The table summarizes the phonon-limited resistivity at 300 K and formation energy computed for 18 crystals of three elements, using the r2SCAN method as implemented in the unnamed plane-wave code.

```
crystal   structure  resistivity from phonons at 300 K (μΩ cm)  formation energy (eV/atom)
ZrInNi2    P6_3/mmc                                         20                     -0.4281
TaWC            R3m                                         21                     -0.2725
WMoC2         P-3m1                                         29                     -0.0168
TiTaSi4        F222                                         12                     -0.4969
InPd6Sn       Fm-3m                                         22                     -0.4963
Ta2IrW      Heusler                                         30                     -0.3473
TaCo2Cu      P4/mmm                                         10                     -0.0234
Al3Ni2Rh      P-3m1                                         11                     -0.7986
TaRuGe        P-6m2                                         29                     -0.3625
Ta2Al3Pt   P6_3/mmc                                         20                     -0.6995
V4C3O          Cmmm                                         35                     -0.9740
Ti2GaMo      P4/mmm                                         25                     -0.4257
Ti5Al4Cu     P4/mmm                                         24                     -0.3822
Ti3C2N        P-3m1                                         12                     -1.3815
TiTa3Si2       Fmm2                                         35                     -0.6526
TiPdTe4       P-3m1                                         83                     -0.5535
La3InN        Pm-3m                                         41                     -1.0433
ZrHf2C3      I4/mmm                                         16                     -1.1126
```

Within this table, the phonon-limited resistivity at 300 K shows no systematic dependence on the formation energy. The highest phonon-limited resistivity at 300 K is found for TiPdTe4 (83 μΩ cm), the lowest for TaCo2Cu (10 μΩ cm).